## Volume per atom, elastic constant C12 and longitudinal speed of sound across crystals with the Heusler structure

For 13 crystals with the Heusler structure we have calculated the volume per atom, elastic constant C12 and longitudinal speed of sound with PBE, using SIESTA 5.4.2, and the results are collected in the following table. As a rule, PBE overestimates volumes slightly, so the resulting densities come out slightly too low.

| crystal | volume per atom (Å³) | C12 (GPa) | longitudinal speed of sound (km/s) |
|---|---|---|---|
| ZrAlCu2 | 15.215 | 107.92 | 5.37 |
| Al2RhOs | 13.712 | 140.92 | 6.10 |
| LiMg2Pt | 16.712 | 59.35 | 4.40 |
| AlRu2Mo | 14.375 | 204.91 | 6.16 |
| TiCo2Hg | 13.987 | 145.59 | 4.59 |
| Al2FeRh | 12.763 | 127.84 | 6.99 |
| LuMgZn2 | 18.685 | 59.43 | 4.44 |
| Li2LaAl | 21.561 | 25.76 | 4.68 |
| TiTaRu2 | 15.401 | 197.01 | 5.36 |
| TiNbRu2 | 15.408 | 193.53 | 5.86 |
| TaAlRu2 | 14.841 | 151.82 | 6.09 |
| ZrCu2Hg | 16.157 | 114.84 | 4.49 |
| LuMgHg2 | 21.127 | 80.83 | 3.51 |

- The volume per atom is largest for Li2LaAl, where it reaches 21.561 Å³, and smallest for Al2FeRh, where it comes to 12.763 Å³.
- In most cases, a crystal with a higher longitudinal speed of sound has a smaller volume per atom, though this should be read as a tendency rather than a strict rule.
- The tendency does not hold for TiNbRu2 and TiCo2Hg. With a higher longitudinal speed of sound (5.86 km/s against 4.59 km/s), TiNbRu2 still has a larger volume per atom (15.408 Å³ against 13.987 Å³).
- For the 3 crystals that contain magnesium, the mean volume per atom is 18.841 Å³, and for all the others it is 15.342 Å³.
- With 4.59 km/s and 4.68 km/s, TiCo2Hg and Li2LaAl hardly differ in longitudinal speed of sound, and yet the volume per atom of TiCo2Hg, 13.987 Å³, is clearly distinct from that of Li2LaAl, 21.561 Å³.